Electronic permittivity, density and volume per atom calculated for crystals that contain sulfur

For 6 crystals that contain sulfur we calculated the electronic permittivity, density and volume per atom with PBEsol, using Quantum ESPRESSO. The results are collected in the table below. Mean atomic masses were computed from the chemical formulae and do not depend on the calculations.

```
crystal     structure  electronic relative permittivity  mean atomic mass (u)  density (g/cm³)  volume per atom (Å³)
LiHS             Ama2                               3.3                    13              1.5                15.204
BeSO4             I-4                               2.4                    18              2.5                11.788
KSbS2            C2/c                               6.0                    56              3.3                28.353
MgZnCd2S4        P3m1                               5.6                    55              4.0                22.775
CaZn2Cd3S6       P3m1                               5.8                    58              4.1                23.609
Ba2SO            R-3m                               4.9                    81              5.2                25.851
```

Of the crystals considered, KSbS2 has the largest volume per atom, at 28.353 Å³, whereas BeSO4, at 11.788 Å³, has the smallest. Broadly speaking, the volume per atom follows the electronic permittivity: where one is higher, the other is usually larger. This tendency is not without exceptions. MgZnCd2S4 has a higher electronic permittivity than Ba2SO (5.6 against 4.9), yet its volume per atom is smaller (22.775 Å³ against 25.851 Å³).